## Crystals of space group Pm-3m: transverse speed of sound, Young's modulus and density

For 9 crystals of space group Pm-3m I computed the transverse speed of sound, Young's modulus and density with SevenNet-0 in SevenNet 0.13.0, and the results are collected in the table below.

| crystal | transverse speed of sound (km/s) | Young's modulus (GPa) | density (g/cm³) |
|---|---|---|---|
| Zr3VC4 | 4.8 | 360.86 | 6.265 |
| SrPb3O4 | 2.0 | 92.65 | 8.847 |
| LaLu3S4 | 1.9 | 79.74 | 7.835 |
| MnInNi2 | 1.6 | 59.12 | 8.497 |
| GaIn3Sb4 | 1.6 | 47.53 | 6.694 |
| ZnSn3Te4 | 1.6 | 42.18 | 6.347 |
| Ba3SiO | 1.8 | 40.61 | 4.650 |
| Rb4ClF3 | 1.9 | 28.67 | 3.220 |
| In8Ag3Au | 1.0 | 20.82 | 7.867 |

As a rough rule in this table, the Young's modulus is higher for crystals whose transverse speed of sound is higher, although not every pair follows it. The trend breaks for Rb4ClF3 relative to MnInNi2, where a higher transverse speed of sound (1.9 km/s rather than 1.6 km/s) comes with a Young's modulus that is lower, namely 28.67 GPa rather than 59.12 GPa.

Taking only the 3 crystals that contain indium, the average transverse speed of sound is 1.4 km/s, compared with 2.3 km/s for those that do not. The transverse speed of sound spans from 1.0 km/s for In8Ag3Au up to 4.8 km/s for Zr3VC4.